The values in the table were obtained from SevenNet-0 calculations in SevenNet and cover the distance to the site's neighbours and change in volume per atom of 11 point defects in crystals that contain calcium.

| crystal | crystal structure | defect | mean distance to neighbours (Å) | change in volume (%) |
|---|---|---|---|---|
| Ca3InO | Pm-3m | Hf-doped, cell of 35 atoms | 2.100 | -1.4 |
| CaCu2O3 | Pmmn | Cl-doped, cell of 48 atoms | 2.128 | 2.0 |
| SrCaF4 | R-3m | Lu-doped, cell of 24 atoms | 2.272 | 0.9 |
| Ca3LaSi8 | P-4m2 | 12.5% Al | 2.449 | 1.2 |
| Ca3PbF8 | P4/mmm | Au-doped, cell of 48 atoms | 2.526 | -0.7 |
| CaTe2 | Pa-3 | As-doped, cell of 24 atoms | 2.544 | -1.3 |
| Ca2GeSn | Amm2 | 12.5% In | 2.771 | 0.1 |
| CaPt2 | cubic Laves | 25% Au | 2.778 | 3.4 |
| Ca2AsH | P4/mmm | Ge-doped, cell of 32 atoms | 3.081 | 0.9 |
| SrCa2MgPb2 | Pmn2_1 | 12.5% Ga | 3.091 | -1.7 |
| SrCaSb | I4/mmm | Si-doped, cell of 30 atoms | 3.317 | -1.3 |

In this table, the distance to the site's neighbours and the change in volume per atom showed no clear relation. Ca2GeSn with 12.5% In and CaPt2 with 25% Au had nearly the same distance to the site's neighbours (2.771 Å and 2.778 Å) but a clearly different change in volume per atom: 0.1 % against 3.4 %. Of the crystals in the table, CaPt2 with 25% Au had the largest change in volume per atom, at 3.4 %, and SrCa2MgPb2 with 12.5% Ga the smallest change in volume per atom, at -1.7 %.